Listed here are 11 crystals of two elements, each with its density, volume per atom and Fermi velocity as calculated in VASP at the PW91 level.

| crystal | structure | density (g/cm³) | volume per atom (Å³) | mean Fermi velocity (×10⁵ m/s) |
|---|---|---|---|---|
| PdPt3 | P4/mmm | 18.38 | 15.6 | 3.1 |
| NbP | rock salt | 6.22 | 16.5 | 6.5 |
| TiS2 | fluorite | 3.46 | 17.9 | 2.3 |
| CoRh | CsCl type | 10.27 | 13.1 | 2.9 |
| WP | wurtzite | 10.82 | 16.5 | 4.6 |
| AlFe | CsCl type | 5.80 | 11.9 | 3.1 |
| Ru2W | I4/mmm | 13.96 | 15.3 | 2.5 |
| FePd | CsCl type | 9.51 | 14.2 | 2.7 |
| NbGa3 | I4/mmm | 7.78 | 16.1 | 3.4 |
| AlNi | CsCl type | 5.88 | 12.1 | 7.0 |
| WP | WC type | 12.12 | 14.7 | 6.5 |

In this table the Fermi velocity and the volume per atom show no clear relation to each other. Looking at the Fermi velocity, the values span from 2.3 ×10⁵ m/s for TiS2 to 7.0 ×10⁵ m/s for AlNi. The 3 crystals that contain phosphorus have a mean Fermi velocity of 5.9 ×10⁵ m/s, while the others average 3.4 ×10⁵ m/s.